Change in volume per atom, distance to the site's neighbours and substitution energy across palladium-doped crystals

Here we report the change in volume per atom, distance to the site's neighbours and substitution energy for 11 palladium-doped crystals, all calculated with PBEsol using VASP.

```json
[
  {"crystal": "LiNbO3", "crystal structure": "R3c", "defect": "Pd-doped, cell of 40 atoms", "change in volume (%)": -1.062, "mean distance to neighbours (Å)": 1.978, "substitution energy (eV)": 10.0},
  {"crystal": "Ag3Sn", "crystal structure": "Pmmn", "defect": "Pd-doped, cell of 32 atoms", "change in volume (%)": -0.712, "mean distance to neighbours (Å)": 2.920, "substitution energy (eV)": -0.7},
  {"crystal": "Zr3Ag", "crystal structure": "P4/mmm", "defect": "Pd-doped, −1% biaxial strain in the (001) plane, cell of 32 atoms", "change in volume (%)": -0.230, "mean distance to neighbours (Å)": 3.045, "substitution energy (eV)": -0.8},
  {"crystal": "Zr2Rh", "crystal structure": "I4/mcm", "defect": "Pd-doped, cell of 24 atoms", "change in volume (%)": 0.162, "mean distance to neighbours (Å)": 2.798, "substitution energy (eV)": 0.2},
  {"crystal": "TiO2", "crystal structure": "Pbcn", "defect": "Pd-doped, cell of 24 atoms", "change in volume (%)": 0.385, "mean distance to neighbours (Å)": 1.986, "substitution energy (eV)": 8.4},
  {"crystal": "AlCu", "crystal structure": "NiAs type", "defect": "Pd-doped, cell of 36 atoms", "change in volume (%)": 0.443, "mean distance to neighbours (Å)": 2.692, "substitution energy (eV)": -1.5},
  {"crystal": "Al6Cu2Ru", "crystal structure": "P-3m1", "defect": "Pd-doped, cell of 36 atoms", "change in volume (%)": 0.570, "mean distance to neighbours (Å)": 2.551, "substitution energy (eV)": -1.3},
  {"crystal": "CoCu", "crystal structure": "NiAs type", "defect": "Pd-doped, cell of 36 atoms", "change in volume (%)": 1.121, "mean distance to neighbours (Å)": 2.526, "substitution energy (eV)": -0.1},
  {"crystal": "TiGeO4", "crystal structure": "Cmmm", "defect": "Pd-doped, cell of 24 atoms", "change in volume (%)": 1.297, "mean distance to neighbours (Å)": 1.974, "substitution energy (eV)": 3.9},
  {"crystal": "ZnO", "crystal structure": "zinc blende", "defect": "Pd-doped, cell of 32 atoms", "change in volume (%)": 1.325, "mean distance to neighbours (Å)": 2.137, "substitution energy (eV)": 4.4},
  {"crystal": "Ni2Ge", "crystal structure": "P6_3/mmc", "defect": "Pd-doped, cell of 36 atoms", "change in volume (%)": 1.436, "mean distance to neighbours (Å)": 2.591, "substitution energy (eV)": 0.3}
]
```

The table's highest substitution energy belongs to Pd-doped LiNbO3 (10.0 eV), its lowest to Pd-doped AlCu (-1.5 eV). As a rule, though not without exceptions, the substitution energy is lower where the distance to the site's neighbours is larger.

Pd-doped Zr2Rh breaks the pattern relative to Pd-doped Al6Cu2Ru. Its distance to the site's neighbours is larger (2.798 Å against 2.551 Å), while its substitution energy is higher (0.2 eV against -1.3 eV). Pd-doped Ag3Sn and Pd-doped AlCu give another counterexample. Compared with Pd-doped AlCu, Pd-doped Ag3Sn shows a larger distance to the site's neighbours (2.920 Å versus 2.692 Å) together with a higher substitution energy (-0.7 eV versus -1.5 eV). Nearly equal distances to the site's neighbours (1.978 Å for Pd-doped LiNbO3, 1.974 Å for Pd-doped TiGeO4) go with clearly different substitution energies (10.0 eV and 3.9 eV). Each defect energy describes a neutral defect whose atoms come from or go to the pure elements.